For 10 crystals of space group C2/m, the density, volume per atom and maximum zone-centre phonon frequency without LO shift given below were calculated at the r2SCAN level using the unnamed code.

```
crystal     density (g/cm³)  volume per atom (Å³)  max. phonon at Γ, no LO shift (cm⁻¹)
Na2GaCoO4               5.1                  9.74                                   594
Sc4GaN5                 4.8                 11.02                                   636
Mg2As2O7                4.0                 11.81                                  1008
MgC2                    2.2                 12.11                                  1948
GaIn2Cu3O6              6.4                 12.69                                   690
MgV2O6                  3.2                 12.96                                  1015
Y2ScAg3O6               5.7                 15.54                                   620
BaC2                    3.8                 23.40                                  1899
BaW2S6                  5.1                 25.27                                   423
In2Se3                  5.6                 27.53                                   228
```

Among the crystals listed, MgC2 has the highest maximum zone-centre phonon frequency without LO shift (1948 cm⁻¹) and In2Se3 the lowest (228 cm⁻¹). The table shows maximum zone-centre phonon frequency without LO shift and density moving in opposite directions: where the maximum zone-centre phonon frequency without LO shift is higher, the density is mostly lower.

The tendency does not hold for GaIn2Cu3O6 compared with BaW2S6. Although the maximum zone-centre phonon frequency without LO shift of GaIn2Cu3O6 is higher, 690 cm⁻¹ as opposed to 423 cm⁻¹, its density of 6.4 g/cm³ is higher than the 5.1 g/cm³ of BaW2S6. The 3 crystals that contain magnesium have a mean maximum zone-centre phonon frequency without LO shift of 1324 cm⁻¹, compared with 727 cm⁻¹ for the rest.